This table collects calculated formation energy, volume per atom and density for 13 crystals of space group P-3m1. The calculations were carried out in GPAW 26.7.0 with PBE+D3(BJ). The mean atomic mass was not calculated but simply worked out from each formula.

| crystal | formation energy (eV/atom) | volume per atom (Å³) | mean atomic mass (u) | density (g/cm³) |
|---|---|---|---|---|
| Al3Cu | −0.0261 | 14.503 | 36.1 | 4.136 |
| Sc2Zn2S5 | −1.3991 | 18.425 | 42.3 | 3.815 |
| ZrTe2O8 | −1.4512 | 17.031 | 43.1 | 4.205 |
| LiMo3S6 | −0.8429 | 15.860 | 48.7 | 5.100 |
| Zn2In2S5 | −0.6357 | 19.264 | 57.9 | 4.987 |
| Ti2Se3S | −1.2008 | 19.856 | 60.8 | 5.083 |
| NbBrN | −0.5483 | 17.202 | 62.3 | 6.011 |
| Y2SeS2 | −1.6639 | 31.937 | 64.2 | 3.337 |
| VTeS | −0.6343 | 20.226 | 70.2 | 5.763 |
| Ti3SnSe8 | −0.8761 | 22.078 | 74.5 | 5.604 |
| Hf3VSe4S4 | −1.3288 | 21.693 | 85.9 | 6.574 |
| Nb2TeSe3 | −0.7554 | 21.470 | 91.7 | 7.094 |
| TaAsCl | −0.4845 | 18.725 | 97.1 | 8.611 |

The data suggest that the volume per atom tends to increase with the mean atomic mass, even if not every crystal follows this. TaAsCl and Y2SeS2 are a case where the tendency fails, since TaAsCl has the higher mean atomic mass (97.1 u compared with 64.2 u) but a volume per atom that is smaller (18.725 Å³ compared with 31.937 Å³).